# Change in volume per atom and distance to the site's neighbours for a set of point defects in crystals that contain silicon

The table lists the change in volume per atom and distance to the site's neighbours of 10 point defects in crystals that contain silicon, calculated with LDA in CP2K.

<table>
<tr><th>crystal</th><th>crystal structure</th><th>defect</th><th>change in volume (%)</th><th>mean distance to neighbours (Å)</th></tr>
<tr><td>Ti2SiGe</td><td>C2/m</td><td>25% As</td><td>2.2</td><td>2.82</td></tr>
<tr><td>Si</td><td>I4_1/amd</td><td>2.08% In</td><td>1.8</td><td>2.75</td></tr>
<tr><td>Si3Ge9Sn4</td><td>P3m1</td><td>25% In</td><td>-0.1</td><td>2.61</td></tr>
<tr><td>Si11Ge3</td><td>Cm</td><td>Sn-doped, cell of 28 atoms</td><td>1.6</td><td>2.52</td></tr>
<tr><td>SiSn2C</td><td>P-4m2</td><td>Bi-doped, cell of 32 atoms</td><td>1.3</td><td>2.51</td></tr>
<tr><td>Si3Ge5</td><td>P3m1</td><td>As-doped, cell of 32 atoms</td><td>0.3</td><td>2.45</td></tr>
<tr><td>Si3Ge</td><td>P3m1</td><td>11.1% Ga</td><td>1.1</td><td>2.41</td></tr>
<tr><td>SiGe5</td><td>C2/m</td><td>Ga-doped, cell of 24 atoms</td><td>0.2</td><td>2.39</td></tr>
<tr><td>Si3Ge3Sn2C2</td><td>R3m</td><td>Ga-doped, cell of 30 atoms</td><td>-2.0</td><td>1.97</td></tr>
<tr><td>Si2Ge2SnC</td><td>P3m1</td><td>12.5% B, −2% biaxial strain in the (0001) plane</td><td>-1.0</td><td>1.60</td></tr>
</table>

The largest change in volume per atom in the table belongs to Ti2SiGe with 25% As, 2.2 %, the smallest to Ga-doped Si3Ge3Sn2C2, -2.0 %. As a rule, where the distance to the site's neighbours is larger, the change in volume per atom is larger too. Exceptions exist. For Si3Ge9Sn4 with 25% In, the distance to the site's neighbours is 2.61 Å and the change in volume per atom -0.1 %, for Si3Ge with 11.1% Ga they are 2.41 Å and 1.1 %, so the distance to the site's neighbours of Si3Ge9Sn4 with 25% In is larger while its change in volume per atom is smaller. For the 4 crystals that contain tin, the mean change in volume per atom is -0.5 %. For the rest it is 1.2 %.